**Worked example: linear thermal expansion coefficient at 300 K, Young's modulus and lattice thermal conductivity at 300 K of crystals of two elements**

Let us work through a set of 8 crystals of two elements. Their linear thermal expansion coefficient at 300 K, Young's modulus and lattice thermal conductivity at 300 K were calculated with UPET at the PET-OMAD-S level and are listed below.

| crystal | structure | linear thermal expansion at 300 K (×10⁻⁶/K) | Young's modulus (GPa) | lattice thermal conductivity at 300 K (W/(m K)) |
|---|---|---|---|---|
| SrS | rock salt | 14.27 | 80 | 10 |
| Na2O | antifluorite | 26.16 | 74 | 7 |
| FeP2 | Pnnm | 5.57 | 331 | 68 |
| GeO2 | I-42d | 1.03 | 48 | 14 |
| SrSe | rock salt | 17.98 | 66 | 13 |
| Li2Se | antifluorite | 25.56 | 58 | 9 |
| FeS2 | Pnnm | 7.51 | 302 | 65 |
| AlN | R3m | 3.34 | 290 | 216 |

The largest linear thermal expansion coefficient at 300 K in the table belongs to Na2O (26.16 ×10⁻⁶/K). The smallest belongs to GeO2 (1.03 ×10⁻⁶/K). In most rows, the lattice thermal conductivity at 300 K is lower when the linear thermal expansion coefficient at 300 K is larger. This is a tendency rather than a strict rule. Compare FeP2 and GeO2. FeP2 has the larger linear thermal expansion coefficient at 300 K, 5.57 ×10⁻⁶/K against 1.03 ×10⁻⁶/K. But its lattice thermal conductivity at 300 K, 68 W/(m K), is higher than the 14 W/(m K) of GeO2.